Computed band gap and ionisation energy of films that contain strontium

The table lists 11 films that contain strontium. For each, the band gap and ionisation energy come from HSE06@PBE calculations run in GPAW 26.7.0. The crystal structures had been relaxed with r2SCAN before these calculations.

| crystal | crystal structure | film | band gap (eV) | ionisation energy (eV) |
|---|---|---|---|---|
| SrMgSe2(110) | P4/mmm | 8.9 Å | 1.80 | 5.098 |
| BaSrTe2(001) | – | 13 Å, Ba at the surface | 2.34 | 4.491 |
| SrHBr(100) | P4/nmm | 10.5 Å | 4.68 | 5.951 |
| SrTe(001) | – | 13 Å, Sr at the surface | 2.68 | 5.001 |
| SrSO3(010) | P2_1/m | 7.9 Å | 5.20 | 6.609 |
| Sr3As4(010) | Fdd2 | 13.3 Å | 1.21 | 3.708 |
| Sr4MgZnN4(100) | Cmmm | 5.4 Å | 1.15 | 3.714 |
| SrC2(110) | I4/mmm | 8.7 Å | 3.04 | 5.497 |
| SrCaOsH6(110) | F-43m | 5.2 Å | 3.15 | 4.637 |
| BaSrF4(100) | P4/nmm | 4.2 Å | 7.70 | 8.639 |
| SrAgSF(100) | P4/nmm | 6.1 Å | 1.62 | 4.399 |

Of the crystals in the table, BaSrF4(100) has the largest band gap, 7.70 eV, and Sr4MgZnN4(100) the smallest band gap, 1.15 eV. In most cases, the crystal with the larger band gap also has the higher ionisation energy. Compare SrCaOsH6(110) with SrMgSe2(110): band gap 3.15 eV against 1.80 eV, ionisation energy 4.637 eV against 5.098 eV. The band gap of SrCaOsH6(110) is larger, and still its ionisation energy is lower.